**Computed volume per atom and density of crystals of space group I-4 that contain oxygen**

Calculations with UPET at the PET-OMat-S level supply the volume per atom and density of the 13 crystals of space group I-4 that contain oxygen assembled in the table. Unlike the other entries, the mean atomic mass is taken from the formula rather than from the calculations.

| crystal | mean atomic mass (u) | volume per atom (Å³) | density (g/cm³) |
|---|---|---|---|
| SiGeO4 | 27 | 15.952 | 2.858 |
| ZrHfGe2O8 | 45 | 10.650 | 7.055 |
| Y2WSiO8 | 43 | 11.910 | 6.016 |
| TiSiO4 | 23 | 20.974 | 1.847 |
| VPO4 | 24 | 17.987 | 2.245 |
| LiFePO4 | 23 | 12.555 | 2.981 |
| NaLiB2O4 | 14 | 8.124 | 2.952 |
| SnSiO4 | 35 | 18.444 | 3.163 |
| LiCoPO4 | 23 | 12.327 | 3.095 |
| ScHf2TaO8 | 59 | 11.178 | 8.800 |
| HfSiGe2O8 | 40 | 9.870 | 6.727 |
| LuYV2O8 | 41 | 11.868 | 5.757 |
| AlPO4 | 20 | 16.093 | 2.097 |

The data suggest that the volume per atom is generally smaller in crystals whose density is higher. A counterexample is provided by Y2WSiO8, whose density is higher than that of NaLiB2O4 (6.016 g/cm³ against 2.952 g/cm³) while its volume per atom is larger (11.910 Å³ against 8.124 Å³). The larger volume per atom of Y2WSiO8 is more than offset by the heavier atoms it contains, with a mean mass of 43 u compared with 14 u for NaLiB2O4, and this is why Y2WSiO8 is the denser of the two.